**Table of net spin moment per atom and density of states near the Fermi level for films that contain nickel**

The following table gives calculated values of net spin moment per atom and density of states near the Fermi level for 8 films that contain nickel. All calculations used r2SCAN and were run in VASP 6.6.1. All structures had been relaxed with PBEsol before these calculations were made.

| crystal | crystal structure | film | net moment per atom (μB) | DOS within 0.2 eV of the Fermi level (states/eV per atom) |
|---|---|---|---|---|
| NiCu(11-20) | WC type | 4.9 Å | 0.31 | 0.771 |
| AlNi3(111) | Cu3Au type | 4.1 Å | 0.33 | 0.696 |
| Fe3NiP2(100) | Pmn2_1 | 7.0 Å | 1.10 | 0.575 |
| CoNi2(0001) | P-3m1 | 12.0 Å | 1.12 | 0.961 |
| CoNiRu(11-20) | P3m1 | 3.8 Å | 1.20 | 1.149 |
| FeNi(001) | C2/m | 12.8 Å | 1.80 | 0.689 |
| Fe3Ni2(10-11) | R-3m | 9.9 Å | 2.04 | 1.004 |
| Fe2Ni(110) | Cmme | 3.5 Å | 2.22 | 0.645 |

The net spin moment per atom is largest for Fe2Ni(110) and smallest for NiCu(11-20), at 2.22 μB and 0.31 μB respectively. The density of states near the Fermi level and the net spin moment per atom show no clear relation in this table. The density of states near the Fermi level hardly separates AlNi3(111) (0.696 states/eV per atom) from FeNi(001) (0.689 states/eV per atom). The net spin moment per atom does: 0.33 μB against 1.80 μB. The mean net spin moment per atom is 1.79 μB over the 4 crystals that contain iron and 0.74 μB over the rest.